The table below lists the density of states near the Fermi level and work function of 14 films that contain zirconium, all calculated with PBEsol in SIESTA. The structures used here were not relaxed with the same method: they had been relaxed with PBE beforehand.

| crystal | crystal structure | film | DOS within 0.2 eV of the Fermi level (states/eV per atom) | work function (eV) |
|---|---|---|---|---|
| ZrTi2N3(001) | Immm | 4.6 Å | 0.530 | 3.37 |
| ZrHf2MoC4(010) | C2/m | 4.9 Å | 0.463 | 3.48 |
| Zr3Ta2C5(100) | R-3m | 11.2 Å | 0.475 | 4.24 |
| ZrNi(001) | Cmcm | 10.2 Å | 0.870 | 3.34 |
| ZrTiN(100) | Pmn2_1 | 4.8 Å | 1.018 | 2.89 |
| ZrHf2Si6(110) | – | 11 Å, Zr at the surface | 0.361 | 2.90 |
| Zr2NbN3(10-10) | P-3m1 | 5.6 Å | 0.636 | 3.24 |
| Zr2TiNbN4(010) | C2/m | 7.9 Å | 0.504 | 2.69 |
| ZrTiSi2(010) | Pmn2_1 | 20.3 Å | 0.472 | 2.14 |
| ZrHf5N6(100) | C2/m | 4.8 Å | 0.661 | 3.33 |
| ZrTiNbN3(010) | Imm2 | 4.4 Å | 0.473 | 2.41 |
| Zr2AlN(10-10) | P6_3/mmc | 5.6 Å | 0.738 | 3.61 |
| ZrSi2(110) | Fddd | 8.8 Å | 0.573 | 3.55 |
| ZrNiGe2(100) | Pmn2_1 | 5.9 Å | 0.584 | 4.09 |

No crystal in the table exceeds ZrTiN(100) in density of states near the Fermi level (1.018 states/eV per atom), and none falls below ZrHf2Si6(110) (0.361 states/eV per atom). For these crystals, the density of states near the Fermi level and the work function appear to vary independently of each other.